## Table of maximum gap near the Fermi level and maximum atomic spin moment for aluminium-doped crystals

The maximum gap near the Fermi level and maximum atomic spin moment shown here for 15 aluminium-doped crystals come from HSE06 calculations run in VASP 6.6.1. PBEsol was used beforehand to relax the crystal structures.

```
crystal      crystal structure                      defect  max. gap near the Fermi level (eV)  max. spin moment of an atom (μB)
Mg3Te2Se                  Imm2  Al-doped, cell of 30 atoms                                 2.5                             0.056
Si2Ge3SnN8                 R3m  Al-doped, cell of 28 atoms                                 3.0                             0.096
PbTe                 rock salt  Al-doped, cell of 32 atoms                                 0.2                             0.129
Si3SnO8                     C2  Al-doped, cell of 24 atoms                                 4.6                             0.159
SnPbF4                  C222_1  Al-doped, cell of 24 atoms                                 2.9                             0.161
HfSiC2                    P3m1  Al-doped, cell of 32 atoms                                 1.0                             0.204
Ge2SiN4                 P2_1/m  Al-doped, cell of 28 atoms                                 3.6                             0.218
Si5GeN8                     Pm  Al-doped, cell of 28 atoms                                 4.9                             0.224
Si2GeN4                     Pm  Al-doped, cell of 28 atoms                                 4.4                             0.263
Mg2SiGeN4                 P2_1  Al-doped, cell of 32 atoms                                 4.2                             0.275
Si4GeSnN8                   Pm  Al-doped, cell of 28 atoms                                 3.4                             0.283
SiCO4                     P2_1  Al-doped, cell of 24 atoms                                 7.2                             0.285
Cs2Mg2I3Br3              P-6m2  Al-doped, cell of 30 atoms                                 2.5                             0.298
Ge3Sn3N8                    Pm  Al-doped, cell of 28 atoms                                 1.2                             0.441
V2Pb3O8                     C2  Al-doped, cell of 26 atoms                                 2.5                             0.504
```

Maximum atomic spin moment shows no clear dependence on maximum gap near the Fermi level here. With 0.504 μB, Al-doped V2Pb3O8 has the largest maximum atomic spin moment listed, while Al-doped Mg3Te2Se has the smallest at 0.056 μB.